**Calculated mean nearest-neighbour distance and elastic constant C33 of crystals of space group R-3m that contain selenium**

The following table gives 11 crystals of space group R-3m that contain selenium together with their mean nearest-neighbour distance and elastic constant C33, as obtained from PBEsol calculations run in VASP.

```
crystal   mean nearest-neighbour distance (Å)  C33 (GPa)
K4SeS                                    3.20       30.1
Pb5Te4Se                                 3.17       66.3
SnPbSe2                                  3.00       79.7
Bi4Se3                                   2.95       47.9
NaGaSe2                                  2.70       75.8
MgZnSe2                                  2.67      133.0
Sn2SeS3                                  2.60       86.2
MgBeSe2                                  2.54      165.5
AuIrSe2                                  2.43      285.6
LaCuSe2                                  2.42      108.1
GaCuSe2                                  2.32      235.0
```

A larger mean nearest-neighbour distance and a lower elastic constant C33 tend to go together in these crystals, even if not every crystal fits the pattern. MgBeSe2 and LaCuSe2 are an example that does not fit. Although the mean nearest-neighbour distance of MgBeSe2 is larger (2.54 Å, versus 2.42 Å for LaCuSe2), its elastic constant C33 is higher (165.5 GPa, versus 108.1 GPa). AuIrSe2 and LaCuSe2 have nearly the same mean nearest-neighbour distance, 2.43 Å and 2.42 Å, but clearly different values of elastic constant C33: 285.6 GPa and 108.1 GPa. At one end of the range is AuIrSe2, whose elastic constant C33 is highest in the table at 285.6 GPa, and at the other end is K4SeS, whose elastic constant C33 is lowest, at 30.1 GPa.